## The effective electron mass and minimum direct gap of crystals that contain aluminium from calculations

For 10 crystals that contain aluminium, we compute the effective electron mass and minimum direct gap with r2SCAN, using GPAW, and collect the results in the table below. The mean atomic mass does not come from the calculations. It follows directly from the chemical formula.

```
crystal,structure,mean atomic mass (u),electron mass (mₑ),minimum direct gap (eV)
AlIn3B2N6,Cm,39.76,0.2,1.01
SrAl2As2,P6_3/mmc,58.29,0.3,1.20
AlBAs2,I2_12_12_1,46.91,0.3,1.22
AlGa2As3,Cm,65.20,0.1,1.26
Al2B3Sb5,C2,69.52,0.3,1.56
AlGa2Ag3S6,P31c,56.87,0.4,1.67
Al4As3P,P-43m,45.46,0.3,1.71
SrAl2B2S7,R32,32.30,1.0,2.88
NaAlSiO4,P6_3,20.29,0.5,4.83
Na3AlF6,Fm-3m,20.99,0.6,6.99
```

At 6.99 eV, the minimum direct gap of Na3AlF6 is the largest minimum direct gap in the table. The smallest minimum direct gap belongs to AlIn3B2N6, with 1.01 eV. The minimum direct gap and the effective electron mass mostly rise together: a larger minimum direct gap usually comes with a larger effective electron mass. The trend breaks for AlGa2As3 and SrAl2As2. Although the minimum direct gap of AlGa2As3 is larger (1.26 eV, compared with 1.20 eV for SrAl2As2), the effective electron mass of AlGa2As3 is smaller (0.1 mₑ, compared with 0.3 mₑ).